# Crystals with the antifluorite structure: lattice parameter a, linear thermal expansion coefficient at 300 K and elastic constant C12

The following lattice parameter a, linear thermal expansion coefficient at 300 K and elastic constant C12 of 15 crystals with the antifluorite structure come from calculations I ran in UPET with PET-OMAD-S.

| crystal | a (Å) | linear thermal expansion at 300 K (×10⁻⁶/K) | C12 (GPa) |
|---|---|---|---|
| K2S | 7.334 | 32.2 | 11 |
| Na2Se | 6.783 | 31.5 | 14 |
| Rb2S | 7.673 | 31.2 | 13 |
| Na2Te | 7.253 | 35.3 | 13 |
| Li2Se | 5.947 | 25.6 | 19 |
| Na2O | 5.541 | 26.2 | 21 |
| In2Pd | 6.359 | 18.7 | 68 |
| Li2S | 5.652 | 25.7 | 17 |
| Al2Cu | 5.728 | 12.4 | 69 |
| Rb2Te | 8.430 | 35.5 | 8 |
| Na2S | 6.507 | 32.6 | 17 |
| K2Te | 8.093 | 24.1 | 8 |
| Ru2P | 5.481 | 7.4 | 119 |
| Be2C | 4.315 | 7.1 | 17 |
| In2Au | 6.539 | 20.8 | 59 |

The linear thermal expansion coefficient at 300 K is largest for Rb2Te and smallest for Be2C. I see a general tendency for the linear thermal expansion coefficient at 300 K to decrease as the elastic constant C12 increases. The tendency does not hold for Na2S and K2Te. Although Na2S has the higher elastic constant C12, 17 GPa compared with 8 GPa, its linear thermal expansion coefficient at 300 K of 32.6 ×10⁻⁶/K is larger than the 24.1 ×10⁻⁶/K of K2Te. I find no consistent direction in linear thermal expansion coefficient at 300 K as one element moves down its group: Na2O 26.2 ×10⁻⁶/K, Na2S 32.6 ×10⁻⁶/K, Na2Se 31.5 ×10⁻⁶/K, Na2Te 35.3 ×10⁻⁶/K. Averaged over the 4 crystals that contain sodium, the linear thermal expansion coefficient at 300 K is 31.4 ×10⁻⁶/K. For the rest it is 21.9 ×10⁻⁶/K.